For 10 crystals of space group Cmmm that contain nickel, we calculated the volume per atom and net spin moment per atom with PBEsol, using VASP, and the results are collected in the table below. The mean atomic mass in the table is not a calculated result, but follows directly from the chemical formula.

| crystal | volume per atom (Å³) | mean atomic mass (u) | net moment per atom (μB) |
|---|---|---|---|
| TbCo2Ni3 | 12.943 | 75.48 | 1.6 |
| GdCo2Ni3 | 13.171 | 75.20 | 1.8 |
| Co2NiRu | 11.175 | 69.41 | 0.8 |
| MnCo2Ni5 | 10.576 | 58.28 | 1.1 |
| CoNiPd2 | 12.634 | 82.62 | 0.8 |
| Fe7NiPt8 | 13.330 | 125.64 | 1.5 |
| MnFe2Ni9 | 10.685 | 57.91 | 1.2 |
| MnNi2Pt | 12.293 | 91.85 | 1.3 |
| FeNiPt2 | 13.067 | 126.17 | 0.0 |
| MnNi5 | 10.655 | 58.07 | 1.0 |

Of all the entries, Fe7NiPt8 reaches the largest volume per atom, 13.330 Å³, whereas MnCo2Ni5 shows the smallest, 10.576 Å³. As a rule, though not without exceptions, a higher mean atomic mass goes along with a larger volume per atom in this set.

Compare MnNi2Pt with GdCo2Ni3. The mean atomic mass is higher for MnNi2Pt (91.85 u against 75.20 u), but the volume per atom of MnNi2Pt is smaller (12.293 Å³ against 13.171 Å³). MnCo2Ni5 and MnFe2Ni9 likewise do not follow the pattern: with a mean atomic mass of 58.28 u, MnCo2Ni5 lies above MnFe2Ni9 at 57.91 u, but the volume per atom of MnCo2Ni5, 10.576 Å³, is smaller than the 10.685 Å³ found for MnFe2Ni9.